### Calculated density and entropy at 298 K of crystals of space group I4/mmm that contain hydrogen

The following table gathers 7 crystals of space group I4/mmm that contain hydrogen, together with their density and entropy at 298 K as calculated at the PBEsol level in VASP 6.6.1.

```
crystal  density (g/cm³)  entropy at 298 K (J/(K·mol of atoms))
HfH2              11.852                                     14
Hf3TiH8           10.099                                     12
ZrH2               5.784                                     11
Zr3TiH8            5.390                                     11
HfTi3H8            6.209                                     10
ZrTi3H8            4.498                                     10
TiH2               3.968                                      9
```

If you plot the entropy at 298 K against the density, most points follow a rising trend, so a higher density usually means a higher entropy at 298 K. Contrary to this tendency, HfTi3H8 has a higher density than Zr3TiH8 (6.209 g/cm³ against 5.390 g/cm³), while its entropy at 298 K is lower (10 J/(K·mol of atoms) against 11 J/(K·mol of atoms)).